Density and volume per atom across a set of crystals of three elements

These 7 crystals of three elements are listed with their density and volume per atom, which we calculated with PET-MAD-S 1.6 in UPET. The mean atomic mass is not a calculated result. It follows directly from the formula.

```
crystal   structure  density (g/cm³)  volume per atom (Å³)  mean atomic mass (u)
CaZnF4       I4_1/a             3.96                  12.7                    30
CoPdSi4        R-3m             5.43                  14.1                    46
In4Sb3As      I-42m             7.10                  26.3                   112
Na2PtO3        Fddd             7.22                  11.1                    48
AlIn3N4        Cmmm             7.68                  11.5                    53
Hf3TiO8        P2/m             8.21                  12.0                    59
WGeO4        P4/mmm             8.99                   9.9                    53
```

Density and volume per atom roughly move against each other: where the density is higher, the volume per atom is mostly smaller. Take In4Sb3As and CaZnF4: the density is higher for In4Sb3As (7.10 g/cm³ against 3.96 g/cm³), but the volume per atom is larger (26.3 Å³ against 12.7 Å³). In4Sb3As is denser than CaZnF4 despite its larger volume per atom because its atoms are heavier on average, at 112 u against 30 u. Density is mean atomic mass divided by volume per atom, so the heavier atoms explain it. Hf3TiO8 and Na2PtO3 likewise go against the tendency. Although Hf3TiO8 has a higher density than Na2PtO3 (8.21 g/cm³ and 7.22 g/cm³), the volume per atom of Hf3TiO8 is larger (12.0 Å³ and 11.1 Å³). The mean atomic mass decides it here. For Hf3TiO8 it is 59 u, for Na2PtO3 only 48 u. Since density is that mass divided by the volume per atom, Hf3TiO8 ends up denser even though its volume per atom is larger. In4Sb3As and Na2PtO3 have nearly the same density, 7.10 g/cm³ and 7.22 g/cm³, but clearly different volumes per atom, 26.3 Å³ and 11.1 Å³. The largest volume per atom belongs to In4Sb3As, at 26.3 Å³, and the smallest volume per atom to WGeO4, at 9.9 Å³.